Crystals of space group P6_3/mmc that contain silicon: density and lattice parameter a

This table lists the density and lattice parameter a of 6 crystals of space group P6_3/mmc that contain silicon, which I calculated with GFN1-xTB in tblite 0.8.0. The mean atomic mass is not a result of the calculations. It follows directly from each formula.

| crystal | mean atomic mass (u) | density (g/cm³) | a (Å) |
|---|---|---|---|
| SiC | 20.05 | 2.15 | 3.1771 |
| NiSi | 43.39 | 4.37 | 4.0223 |
| Co2Si | 48.65 | 7.41 | 3.9556 |
| Co3Si | 51.22 | 8.11 | 4.9296 |
| SiGe2 | 57.78 | 5.42 | 4.7911 |
| SiSn | 73.40 | 4.48 | 4.2569 |

On the whole, a higher mean atomic mass goes with a larger lattice parameter a in this table. This does not hold for SiSn and Co3Si: SiSn has the higher mean atomic mass of the two, 73.40 u against 51.22 u, and still the smaller lattice parameter a, 4.2569 Å against 4.9296 Å. The lattice parameter a is largest for Co3Si, at 4.9296 Å, and smallest for SiC, at 3.1771 Å.